Below are 20 crystals that contain ruthenium. For each, the volume per atom, Fermi velocity and density were calculated. The calculations used LAK in VASP.

| crystal | volume per atom (Å³) | mean Fermi velocity (×10⁵ m/s) | density (g/cm³) |
|---|---|---|---|
| NiRu (R-3m) | 12.7 | 4.13 | 10.4 |
| NiRuSiGe (P4mm) | 12.9 | 5.04 | 8.4 |
| Al2NiRu (P4/mmm) | 12.9 | 5.57 | 6.9 |
| AlCu2Ru (F-43m) | 13.1 | 4.98 | 8.1 |
| CoRuSiGe (P4mm) | 13.1 | 2.92 | 8.2 |
| NbCo2Ru (P4/mmm) | 13.4 | 3.43 | 9.7 |
| AlRu (CsCl type) | 13.5 | 5.70 | 7.9 |
| NiIrRu2 (P2/m) | 13.6 | 3.92 | 13.8 |
| VRu (CsCl type) | 13.8 | 3.15 | 9.1 |
| IrRuSiGe (P4mm) | 13.9 | 5.47 | 11.8 |
| GaRu (CsCl type) | 14.1 | 4.78 | 10.1 |
| TaCoIrRu (Pmmm) | 14.3 | 3.82 | 15.5 |
| PtRu3 (Cu3Au type) | 14.5 | 5.99 | 14.3 |
| PtRu3 (Pmm2) | 14.5 | 3.81 | 14.3 |
| PtRu (WC type) | 15.1 | 3.52 | 16.3 |
| Fe2RuSn (F-43m) | 15.2 | 3.88 | 9.1 |
| NbPtRu2 (P4/mmm) | 15.3 | 4.85 | 13.3 |
| HfRu3 (Cu3Au type) | 15.7 | 4.73 | 12.7 |
| TaRu (CsCl type) | 16.3 | 3.38 | 14.3 |
| Ta3Ru (Fm-3m) | 17.4 | 4.64 | 15.4 |

Crystals with a larger volume per atom mostly have a higher density as well. Check Fe2RuSn and NiIrRu2 for yourself. Fe2RuSn has the larger volume per atom (15.2 Å³, against 13.6 Å³ for NiIrRu2), yet its density (9.1 g/cm³) is lower than that of NiIrRu2 (13.8 g/cm³). AlRu and NiRu form another exception. AlRu has the larger volume per atom, 13.5 Å³ against 12.7 Å³. Its density is nonetheless lower, 7.9 g/cm³ against 10.4 g/cm³. The density follows from two numbers. One is the mean atomic mass in u. The other is the volume per atom in Å³. Their ratio times 1.6605 is the density in g/cm³. Ta3Ru has the largest volume per atom in the table, at 17.4 Å³. NiRu has the smallest, at 12.7 Å³.